Data for crystals of space group Pnma that contain oxygen: calculated density, mean nearest-neighbour distance and band gap

This table collects calculated density, mean nearest-neighbour distance and band gap for 8 crystals of space group Pnma that contain oxygen. The method throughout is LDA, and the program is VASP. Unlike the other columns, the mean atomic mass was not calculated but simply taken from the formula.

<table>
<tr><th>crystal</th><th>mean atomic mass (u)</th><th>density (g/cm³)</th><th>mean nearest-neighbour distance (Å)</th><th>band gap (eV)</th></tr>
<tr><td>CaTiO3</td><td>27</td><td>4.2</td><td>2.0083</td><td>2.40</td></tr>
<tr><td>NaNbO3</td><td>33</td><td>4.8</td><td>2.0403</td><td>2.17</td></tr>
<tr><td>CaSnO3</td><td>41</td><td>5.7</td><td>2.1013</td><td>2.79</td></tr>
<tr><td>LaYO3</td><td>55</td><td>6.3</td><td>2.2447</td><td>4.38</td></tr>
<tr><td>LaTiO3</td><td>47</td><td>6.6</td><td>2.0703</td><td>0.00</td></tr>
<tr><td>LaRhO3</td><td>58</td><td>8.0</td><td>2.0878</td><td>0.57</td></tr>
<tr><td>LaLuO3</td><td>72</td><td>8.7</td><td>2.1969</td><td>4.48</td></tr>
<tr><td>NiBiO3</td><td>63</td><td>9.8</td><td>2.0015</td><td>0.00</td></tr>
</table>

A similar mean nearest-neighbour distance does not guarantee a similar band gap. For CaTiO3 and NiBiO3 the mean nearest-neighbour distance is 2.0083 Å and 2.0015 Å, while the band gap is 2.40 eV and 0.00 eV. Broadly, the band gap follows the mean nearest-neighbour distance: a larger mean nearest-neighbour distance mostly goes with a larger band gap. One exception is LaTiO3. Its mean nearest-neighbour distance is larger than that of CaTiO3 (2.0703 Å against 2.0083 Å), yet its band gap is smaller (0.00 eV against 2.40 eV).